For 15 crystals of space group Amm2, Poisson's ratio and Young's modulus were calculated with GFN1-xTB using tblite 0.8.0. The results are given below.

| crystal | Poisson's ratio | Young's modulus (GPa) |
|---|---|---|
| B4PN3 | 0.1822 | 548.2 |
| B2PN | 0.3030 | 200.0 |
| HfSi3C4 | 0.3040 | 196.8 |
| Si5Ge2Sn | 0.3137 | 87.4 |
| SiGe6Pb | 0.3045 | 68.5 |
| SiGe7 | 0.3250 | 69.4 |
| Al10GaInAs12 | 0.3301 | 67.4 |
| B4SbP3 | 0.1942 | 272.5 |
| GeSnC14 | 0.2272 | 611.6 |
| Ga4SbAs3 | 0.2966 | 68.2 |
| B4BiP3 | 0.2003 | 250.3 |
| B4AsP3 | 0.1734 | 313.2 |
| B8SbAsP6 | 0.1806 | 294.6 |
| In4AsP3 | 0.3445 | 59.4 |
| Si5GeSn2 | 0.3279 | 81.1 |

Young's modulus and Poisson's ratio tend to move in opposite directions in this table. Compare Si5Ge2Sn (Young's modulus 87.4 GPa, Poisson's ratio 0.3137) with Ga4SbAs3 (Young's modulus 68.2 GPa, Poisson's ratio 0.2966). Here the crystal with the higher Young's modulus has the higher Poisson's ratio. Another exception occurs for GeSnC14 relative to B8SbAsP6. Young's modulus: 611.6 GPa for GeSnC14, 294.6 GPa for B8SbAsP6, so the Young's modulus of GeSnC14 is higher. Poisson's ratio: 0.2272 for GeSnC14, 0.1806 for B8SbAsP6, so the Poisson's ratio of GeSnC14 is higher. The highest Young's modulus in the table belongs to GeSnC14 (611.6 GPa), the lowest to In4AsP3 (59.4 GPa). Mean Young's modulus: 100.6 GPa for the 5 crystals that contain silicon, 268.5 GPa for the remaining crystals. The Young's modulus falls step by step along B4AsP3 313.2 GPa, B4SbP3 272.5 GPa, B4BiP3 250.3 GPa, where only one element changes, each time to the element below it in the same group.